# Computed outward shift of the neighbours and maximum shift of a host atom for point defects in crystals that contain sulfur

The table below gives the outward shift of the neighbours and maximum shift of a host atom for 20 point defects in crystals that contain sulfur, all of them calculated with PBE+D3(BJ) in GPAW.

```
crystal     crystal structure                                                                  defect  mean outward shift of neighbours (Å)  max. shift of a host atom (Å)
Ga2SeS                  P-6m2                                            Se vacancy, cell of 31 atoms                                 -0.25                          0.261
Ga8Te4Se3S               P3m1                              Se vacancy (site 1 of 3), cell of 47 atoms                                 -0.11                          0.896
Mo4Te3SeS4               P3m1                              Te vacancy (site 2 of 3), cell of 35 atoms                                 -0.09                          0.100
TiSnSeS3                 P3m1                                            Se vacancy, cell of 23 atoms                                 -0.06                          0.608
TiVS4                   P-3m1  Ti vacancy, −2.4% biaxial strain in the (0001) plane, cell of 23 atoms                                 -0.05                          0.055
WMoTeS3                  P3m1                             Te vacancy (next to 3 Mo), cell of 35 atoms                                 -0.04                          0.052
NbWS4                   P-6m2                                      W-on-Nb antisite, cell of 24 atoms                                 -0.03                          0.051
W3MoSe2S6                P3m1                               W vacancy (site 2 of 3), cell of 35 atoms                                 -0.03                          0.123
Hf2Se3S                 P-3m1                        S-on-Se antisite (site 1 of 3), cell of 36 atoms                                 -0.03                          0.035
W2Se3S                   P3m1                        S-on-Se antisite (site 3 of 3), cell of 24 atoms                                 -0.02                          0.022
ZrTiS4                  P-3m1                                            Ti vacancy, cell of 23 atoms                                 -0.02                          0.099
TaWMo2S8                P-6m2                               S vacancy (site 4 of 4), cell of 35 atoms                                  0.03                          0.032
W2SeS3                   P3m1                         S-on-W antisite (next to 6 S), cell of 24 atoms                                  0.04                          0.127
TaMoSeS3                 P3m1                        Se-on-S antisite (site 2 of 3), cell of 24 atoms                                  0.04                          0.040
TaMoTeS3                 P3m1                                            Ta vacancy, cell of 23 atoms                                  0.04                          0.084
Mo2SeS3                 P-3m1                              Mo vacancy (next to 6 S), cell of 35 atoms                                  0.06                          0.101
ZrTaS4                   P2/m                                            Ta vacancy, cell of 23 atoms                                  0.07                          0.160
TiTeS                    P3m1                                      Te-on-S antisite, cell of 27 atoms                                  0.08                          0.096
NbMoS4                  P-3m1                                      S-on-Mo antisite, cell of 36 atoms                                  0.09                          0.164
Ga4TeSe2S                P3m1                       Te-on-Ga antisite (site 2 of 4), cell of 32 atoms                                  0.27                          0.969
```

The outward shift of the neighbours ranges from -0.25 Å for the Se vacancy in Ga2SeS to 0.27 Å for the Te-on-Ga antisite in Ga4TeSe2S. I see no systematic connection between the outward shift of the neighbours and the maximum shift of a host atom in these data.